# Band gap and mean nearest-neighbour distance across crystals that contain oxygen

The band gap and mean nearest-neighbour distance below are computed values. We got them with PBE in ABINIT, for 7 crystals that contain oxygen. The mean atomic mass is here for reference. It's fixed by the formula, not computed.

| crystal | structure | band gap (eV) | mean nearest-neighbour distance (Å) | mean atomic mass (u) |
|---|---|---|---|---|
| TaAgO3 | R-3c | 1.972 | 2.096 | 67.36 |
| Hf3SnO8 | P-4m2 | 2.485 | 2.056 | 65.18 |
| SrCeO3 | P3m1 | 1.810 | 2.321 | 55.15 |
| NaTi2BiO6 | C2/m | 2.886 | 1.950 | 42.37 |
| SiGeO4 | P2_1/c | 2.800 | 1.794 | 27.45 |
| TiSi2O6 | C2 | 4.181 | 1.651 | 22.23 |
| ScBO3 | R-3c | 4.221 | 1.536 | 20.75 |

Which crystal has the largest mean nearest-neighbour distance? That's SrCeO3, at 2.321 Å. The smallest belongs to ScBO3, at 1.536 Å. Now compare the mean nearest-neighbour distance with the band gap. A larger mean nearest-neighbour distance mostly comes with a smaller band gap. Here's an exception. The mean nearest-neighbour distance of NaTi2BiO6, 1.950 Å, is larger than the 1.794 Å of SiGeO4. Even so, the band gap of NaTi2BiO6 is larger: 2.886 eV, where SiGeO4 has 2.800 eV.